# Computed electron affinity, surface energy and minimum direct gap for films with (001) faces that contain oxygen

This table holds electron affinity, surface energy and minimum direct gap for 7 films with (001) faces that contain oxygen, all calculated in the unnamed code at the PBE level.

| crystal | crystal structure | film | electron affinity (eV) | surface energy (J/m²) | minimum direct gap (eV) |
|---|---|---|---|---|---|
| PbSeO3(001) | P2_1/m | 19.2 Å | 2.7 | 0.106 | 3.09 |
| HfTiO4(001) | P2/c | 10.2 Å | 3.9 | 1.181 | 2.84 |
| YTaO4(001) | P2_1 | 16.1 Å | 1.1 | 1.671 | 2.61 |
| GeO2(001) | C2/m | 6.4 Å | 5.8 | 0.265 | 1.83 |
| Mg3Zn2O5(001) | Immm | 15.1 Å | 4.5 | 1.469 | 1.29 |
| GeSnO4(001) | P2_1/c | 7.7 Å | 6.0 | 1.228 | 1.23 |
| SnO2(001) | rutile | 9.7 Å | 6.0 | 1.726 | 0.51 |

As a rule, the minimum direct gap is smaller in crystals whose surface energy is higher. YTaO4(001) and GeSnO4(001) go against this tendency. YTaO4(001) has the higher surface energy (1.671 J/m² against 1.228 J/m²), yet its minimum direct gap is larger: 2.61 eV against 1.23 eV. SnO2(001) has the highest surface energy, 1.726 J/m². PbSeO3(001) has the lowest, 0.106 J/m².